**Computed values for crystals that contain beryllium: band gaps**

For 12 crystals that contain beryllium, we collect here the band gaps as calculated with PBE using GPAW. All calculations start from structures that had already been relaxed with PBEsol. Unlike the other columns, the mean atomic mass comes from the formula alone rather than from the calculations.

| crystal | mean atomic mass (u) | band gap (eV) |
|---|---|---|
| BeSe4S (I-4) | 59.49 | 0.00 |
| Ta6ZnBeGa2 (Amm2) | 129.95 | 0.00 |
| ZnBeSe2 (R3m) | 58.08 | 2.35 |
| KBeSb (P6_3/mmc) | 56.62 | 1.05 |
| Be4GaRe (F-43m) | 48.66 | 0.00 |
| ZnBe2Cd3Se6 (P1) | 74.54 | 1.37 |
| BeHgS2 (P-4m2) | 68.43 | 1.20 |
| BeSnP2 (I-42d) | 47.42 | 0.92 |
| Be3B2O6 (P4_2/mnm) | 13.15 | 7.60 |
| ZnBeCdTe3 (Cc) | 94.93 | 1.65 |
| ZrBe5 (P6/mmm) | 22.71 | 0.00 |
| MnBe3AgAu3 (R3) | 97.59 | 0.00 |

Knowing the mean atomic mass of a crystal here tells us little about its band gap.

It is common for PBE to underestimate band gaps compared with measurement.